The table below lists gap between filled and empty levels and maximum atomic spin moment for 13 point defects in crystals that contain fluorine. All values were calculated at the PBE level with CP2K 2026.2. The calculations were performed on structures previously relaxed with PBEsol.

```
crystal     crystal structure                                                               defect  gap between filled and empty levels (eV)  max. spin moment of an atom (μB)
CsRbNiF6                F-43m                                           Sr-doped, cell of 36 atoms                                     0.000                             0.202
CaF2                     Pnma                            F vacancy (3-fold site), cell of 23 atoms                                     0.757                             0.305
AlTlF4                 I4/mcm                                            O-doped, cell of 24 atoms                                     0.480                             0.513
CsAs4F13                  I-4                                            S-doped, cell of 36 atoms                                     0.851                             0.525
RbKAlAgF6               F-43m                                          F vacancy, cell of 39 atoms                                     0.380                             0.678
Rb4TiPtF12              P-3m1                            F vacancy (5-fold site), cell of 35 atoms                                     1.103                             0.712
CaPbF4                   R-3m   In-doped, −1% biaxial strain in the (0001) plane, cell of 24 atoms                                     0.274                             0.826
Tl2SiF6                 Fm-3m                                           Hg-doped, cell of 36 atoms                                     0.404                             0.851
GaF3                     R-3c                                                              4.17% S                                     1.459                             0.926
NiF2                   rutile  Se-doped, −0.8% biaxial strain in the (001) plane, cell of 24 atoms                                     0.234                             1.650
ZrVF6                   Fm-3m                                           Ta-doped, cell of 32 atoms                                     0.257                             2.857
RbVF3        cubic perovskite                                           Sn-doped, cell of 40 atoms                                     1.386                             3.024
KMnF3        cubic perovskite                                           Cu-doped, cell of 40 atoms                                     0.000                             4.837
```

No clear relation between the gap between filled and empty levels and the maximum atomic spin moment is apparent in this table. Of the crystals listed, Cu-doped KMnF3 has the largest maximum atomic spin moment, at 4.837 μB, and Sr-doped CsRbNiF6 the smallest, at 0.202 μB.